**The ionisation energy, band gap and electron affinity of films with (110) faces**

The following table gives the calculated ionisation energy, band gap and electron affinity of 9 films with (110) faces. The calculations were carried out with PBE+D3(BJ) in SIESTA. Relaxation of the crystal structures had been carried out with PBEsol before the present calculations were made.

| crystal | crystal structure | film | ionisation energy (eV) | band gap (eV) | electron affinity (eV) |
|---|---|---|---|---|---|
| C(110) | diamond | 7.5 Å, H-capped | 3.32 | 3.015 | 0.302 |
| MgCdSe2(110) | I-42d | 6.4 Å | 5.87 | 2.294 | 3.576 |
| KNaSe(110) | half-Heusler | 7.7 Å | 3.59 | 1.905 | 1.687 |
| In2AsP(110) | I-42d | 8.5 Å | 5.00 | 1.245 | 3.756 |
| GaAlN2(110) | P4/mmm | 16.6 Å | 4.31 | 0.854 | 3.457 |
| InSb(110) | – | 12 Å, Sb at the surface | 4.39 | 0.697 | 3.697 |
| In5Bi2Sb3(110) | – | 12 Å, Bi at the surface | 3.98 | 0.599 | 3.381 |
| In5Sb3As2(110) | – | 12 Å, As at the surface | 4.55 | 0.550 | 3.998 |
| In5Sb3P2(110) | – | 12 Å, P at the surface | 4.64 | 0.399 | 4.241 |

At one end of the range lies C(110), with a band gap of 3.015 eV, and at the other end lies In5Sb3P2(110), with a band gap of 0.399 eV. Crystals with a larger band gap tend to have a smaller electron affinity. The tendency does not hold for In2AsP(110) and In5Bi2Sb3(110). Here In2AsP(110) has the larger band gap (1.245 eV, against 0.599 eV for In5Bi2Sb3(110)), but its electron affinity, 3.756 eV, is larger than the 3.381 eV found for In5Bi2Sb3(110).